Exercise: comparing maximum zone-centre phonon frequency without LO shift, density and elastic constant C11 across crystals that contain cadmium

Here are 13 crystals that contain cadmium together with their maximum zone-centre phonon frequency without LO shift, density and elastic constant C11. These values are calculated, not measured: the method is PET-OMat-S, and the program is UPET 0.3.1.

```
crystal,structure,"max. phonon at Γ, no LO shift (cm⁻¹)",density (g/cm³),C11 (GPa)
MgZnCd2S4,P3m1,354.6,3.8,81.56
Mg3Cd2TeS4,R3m,355.5,3.5,70.87
Zn3Cd3TeS5,P3m1,316.3,4.6,77.08
CdSnSbP,R3m,302.0,5.1,76.29
CdCo2Ge,Heusler,215.9,9.2,166.75
CdAu,CsCl type,108.9,13.2,88.17
CdSn3O4,Pm-3m,173.5,6.9,140.10
MgSc4CdSe8,F-43m,284.2,4.4,74.40
CdHgTeS,P3m1,240.9,6.2,52.95
ScAlCdAg,F-43m,242.4,6.3,84.73
Mg2CdPb,F-43m,171.5,6.1,37.30
BeCdSeS,R3m,511.1,4.5,78.11
MgCd4O5,I-4m2,498.4,5.7,133.75
```

Here the two properties run against each other: where the density is higher, the maximum zone-centre phonon frequency without LO shift is usually lower. Compare MgCd4O5 and MgSc4CdSe8. MgCd4O5 has the higher density, 5.7 g/cm³ against 4.4 g/cm³. But its maximum zone-centre phonon frequency without LO shift, 498.4 cm⁻¹, is higher than the 284.2 cm⁻¹ of MgSc4CdSe8. The same kind of exception turns up again for CdCo2Ge and Mg2CdPb. Here CdCo2Ge has the higher density, 9.2 g/cm³ against 6.1 g/cm³ for Mg2CdPb, yet its maximum zone-centre phonon frequency without LO shift of 215.9 cm⁻¹ is higher than the 171.5 cm⁻¹ found for Mg2CdPb. The mean maximum zone-centre phonon frequency without LO shift is 355.7 cm⁻¹ for the 5 crystals that contain sulfur and 249.6 cm⁻¹ for those that do not.